**The band gaps of crystals that contain tin**

The table lists the band gaps of 8 crystals that contain tin. The values were calculated with PBE+D3(BJ) in the unnamed plane-wave code. The mean atomic mass was not computed in the calculations. It is derived from the formula.

| crystal | structure | band gap (eV) | mean atomic mass (u) |
|---|---|---|---|
| SnTe | P4/mmm | 0.00 | 123.2 |
| Sn3Se | Fm-3m | 0.00 | 108.8 |
| Sn8HSe8 | F-43m | 0.00 | 93.1 |
| BaGaSnH | P3m1 | 0.26 | 81.7 |
| SnS | GeS type | 0.70 | 75.4 |
| BaSnO3 | cubic perovskite | 0.71 | 60.8 |
| SnS | Pnma | 0.84 | 75.4 |
| Sn5Se6S4 | P1 | 0.85 | 79.7 |

The band gap and the mean atomic mass tend to move in opposite directions. A larger band gap usually goes with a lower mean atomic mass. Sn5Se6S4 goes against this tendency when set beside BaSnO3. Its band gap is larger (0.85 eV against 0.71 eV). Its mean atomic mass is higher (79.7 u against 60.8 u).

With PBE+D3(BJ), calculated band gaps usually fall below measured values.